# Listing of density, formation energy, volume per atom and Fermi velocity for crystals that contain phosphorus

All values below come from PBEsol calculations in SIESTA and give the density, formation energy, volume per atom and Fermi velocity of 14 crystals that contain phosphorus.

```
crystal,density (g/cm³),formation energy (eV/atom),volume per atom (Å³),mean Fermi velocity (×10⁵ m/s)
GaBiAsP (Pmm2),5.761,0.11,27.7,5.23
AlSbAsP (P3m1),3.935,0.03,26.9,5.07
AlSbP2 (R3m),3.426,-0.01,25.5,4.49
SnP (P-3m1),4.951,0.00,25.1,4.99
AgAsPI (Pmm2),6.040,0.22,23.4,6.95
MgRuP2 (R3m),3.792,-0.01,20.5,3.50
ZnSiP2 (P3m1),3.364,-0.13,19.2,3.71
AlP (WC type),2.896,-0.17,16.6,11.29
AlP (rock salt),2.984,-0.37,16.1,6.71
TaNbP2 (Pmm2),8.957,-1.07,15.6,3.39
NbVP2 (Imm2),5.943,-0.98,14.4,2.56
TaVP2 (Imm2),8.529,-0.95,14.3,2.63
VMoP2 (Imm2),6.356,-0.83,13.6,3.75
VCrP2 (Imm2),5.487,-0.73,12.5,2.95
```

As a rule, where the Fermi velocity is higher, the formation energy is higher too. Compare AlP (WC type) with AlSbAsP: the Fermi velocity of AlP (WC type) is higher at 11.29 ×10⁵ m/s (against 5.07 ×10⁵ m/s), but its formation energy of -0.17 eV/atom is lower than the 0.03 eV/atom of AlSbAsP.